The density of states near the Fermi level and work function of 15 films that contain silicon were calculated with GPAW 26.7.0 at the WC level and are collected in the table. Before the calculations, the structures were relaxed using r2SCAN.

| crystal | crystal structure | film | DOS within 0.2 eV of the Fermi level (states/eV per atom) | work function (eV) |
|---|---|---|---|---|
| Si3C(11-20) | P3m1 | 10.1 Å | 0.143 | 4.60 |
| NiSi(110) | Pmmn | 8.8 Å | 0.245 | 4.83 |
| Si2GeSnC2(100) | I-4m2 | 6.9 Å | 0.249 | 4.53 |
| W2MoSi6(100) | C2/m | 15.6 Å | 0.315 | 4.49 |
| BaMgSi(100) | P4/nmm | 6.9 Å | 0.432 | 3.13 |
| PdPtSi2(010) | Pmc2_1 | 18.0 Å | 0.434 | 4.84 |
| WMoSi4(100) | Cmmm | 9.0 Å | 0.468 | 4.37 |
| SrAlSi(11-20) | P-6m2 | 8.5 Å | 0.477 | 3.69 |
| CaSi2(11-20) | R-3m | 9.5 Å | 0.478 | 3.67 |
| WMoSi3Ge(010) | Amm2 | 6.8 Å | 0.680 | 4.38 |
| Ti2SiGe(100) | C2/m | 8.7 Å | 0.703 | 3.74 |
| FeSi2(110) | fluorite | 7.6 Å | 0.708 | 4.82 |
| TiSi(010) | Cmmm | 10.3 Å | 0.715 | 3.68 |
| TiIrSi2(001) | P2_1/m | 6.0 Å | 0.837 | 4.92 |
| ZrSi(001) | Pnma | 5.3 Å | 1.033 | 3.97 |

TiIrSi2(001) has the largest work function in the table (4.92 eV), and BaMgSi(100) the smallest work function (3.13 eV). We see no obvious link between work function and density of states near the Fermi level in this set. NiSi(110) and FeSi2(110) are close in work function, 4.83 eV against 4.82 eV, but not in density of states near the Fermi level, 0.245 states/eV per atom against 0.708 states/eV per atom.